Calculated values of Poisson's ratio, elastic constant C12, maximum zone-centre phonon frequency without LO shift and elastic constant C44 across crystals of space group P4/mmm

The table that follows reports the Poisson's ratio, elastic constant C12, maximum zone-centre phonon frequency without LO shift and elastic constant C44 of 11 crystals of space group P4/mmm, each calculated with CHGNet 0.3.0 in the chgnet package.

```
crystal     Poisson's ratio  C12 (GPa)  max. phonon at Γ, no LO shift (cm⁻¹)  C44 (GPa)
MoTeO6                 0.26        187                                   913       49.3
CdCuO2                 0.38        120                                   451       36.0
BaCoCO2                0.30        105                                   403       48.7
BaHfSO2                0.31        136                                   341       26.2
CrSO6                  0.26         -3                                  1144       17.6
Sr3HfSn2O9             0.30         89                                   755       59.4
SrTiFe2O6              0.32        147                                   723       61.2
CuAu                   0.44        122                                   138       22.9
CaCoCO2                0.35         88                                   282       25.3
CrMoO6                 0.29        182                                   707       35.6
SrFeCO2                0.26         50                                   457       33.6
```

There is a broad tendency for the maximum zone-centre phonon frequency without LO shift to be lower in crystals whose Poisson's ratio is higher. The trend does not hold for Sr3HfSn2O9 and SrFeCO2. Although the Poisson's ratio of Sr3HfSn2O9, 0.30, is higher than that of SrFeCO2, 0.26, its maximum zone-centre phonon frequency without LO shift is higher, at 755 cm⁻¹ against 457 cm⁻¹. The comparison of SrTiFe2O6 with BaCoCO2 departs from the tendency as well, since SrTiFe2O6 has the higher Poisson's ratio, 0.32 compared with 0.30, while its maximum zone-centre phonon frequency without LO shift is higher, at 723 cm⁻¹ against 403 cm⁻¹. Some of these crystals exist only on paper, and calculations of this kind cannot show whether all of them can be made.